## Computed formation energy and mean nearest-neighbour distance of crystals that contain indium

For 17 crystals that contain indium, the formation energy and mean nearest-neighbour distance given here were computed at the PBEsol level using Quantum ESPRESSO. Unlike the other columns, the mean atomic mass is obtained from the formula rather than from the calculations.

```
crystal,structure,mean atomic mass (u),formation energy (eV/atom),mean nearest-neighbour distance (Å)
In3IBr2,P-6m2,105.2,-0.627,3.268
In8Te3SeS4,Cmm2,94.3,-0.351,2.760
InAgSe2,P4/nmm,95.2,-0.281,2.729
In6Se7,P2_1/m,95.5,-0.476,2.718
AlGa2InSb4,P3m1,96.0,-0.081,2.674
VInGe2,R3m,77.8,0.252,2.572
AlGa4In3As8,Pm,78.1,-0.253,2.485
Al2In3P5,I-4m2,55.3,-0.342,2.457
AlGa2InP4,C2,50.6,-0.388,2.383
InCuBr4,R-3m,83.0,-0.528,2.360
Ga2InBP4,Pm,48.6,-0.166,2.190
Ga2InHg3C3,P-62m,99.1,0.729,2.144
ZnIn2SnO6,P-6m2,51.0,-1.477,2.038
ZnAlInO4,R3m,38.7,-2.108,1.970
InIrO4,I4_1md,61.8,-1.091,1.956
InCu7O4,C2/m,52.0,-0.402,1.877
V2GaInO8,P-1,34.5,-2.103,1.814
```

There is a general tendency for the mean nearest-neighbour distance to increase along with the mean atomic mass, with some departures from it. One departure concerns Ga2InHg3C3 and VInGe2. The mean atomic mass is 99.1 u for Ga2InHg3C3 and 77.8 u for VInGe2, while the mean nearest-neighbour distance is 2.144 Å and 2.572 Å respectively, so the mean nearest-neighbour distance of Ga2InHg3C3 is smaller despite the higher mean atomic mass. The mean nearest-neighbour distances range from 1.814 Å for V2GaInO8 to 3.268 Å for In3IBr2. Not every crystal considered here is necessarily one that can be made, and calculations of this kind do not settle the question. Some exist only on paper.